# Crystals of space group I4mm that contain oxygen compared by mean nearest-neighbour distance, maximum zone-centre phonon frequency without LO shift and minimum optical phonon frequency

Calculations with MACE-MPA-0 in MACE gave the mean nearest-neighbour distance, maximum zone-centre phonon frequency without LO shift and minimum optical phonon frequency of the 10 crystals of space group I4mm that contain oxygen in this table.

```
crystal	mean nearest-neighbour distance (Å)	max. phonon at Γ, no LO shift (cm⁻¹)	min. optical phonon at Γ (cm⁻¹)
BaSrIrO4	2.1901	555	78.79
SrSn2PbO6	2.1795	707	-141.98
BaCaHf2O6	2.1760	796	-116.47
YTlPdO4	2.1707	603	-135.51
PrInPdO4	2.1685	598	-115.94
BaCaIrO4	2.1596	610	-36.19
Ca3ZrHfO7	2.1510	787	-149.05
BaMgIrO4	2.0751	644	-176.33
ZrTiGe2O6	1.9704	845	-161.45
VWO5	1.8675	914	-276.56
```

The largest mean nearest-neighbour distance belongs to BaSrIrO4, at 2.1901 Å, and the smallest mean nearest-neighbour distance to VWO5, at 1.8675 Å. As a tendency, the mean nearest-neighbour distance is larger where the minimum optical phonon frequency is higher.

BaCaIrO4 breaks this tendency: its minimum optical phonon frequency is higher than that of SrSn2PbO6 (-36.19 cm⁻¹ against -141.98 cm⁻¹), yet its mean nearest-neighbour distance is smaller (2.1596 Å against 2.1795 Å). The mean nearest-neighbour distance grows at every step along BaMgIrO4 2.0751 Å, BaCaIrO4 2.1596 Å, BaSrIrO4 2.1901 Å, where one element moves down its group.

In the table, a negative frequency stands for an imaginary one. An imaginary frequency means that the structure is not stable in this form.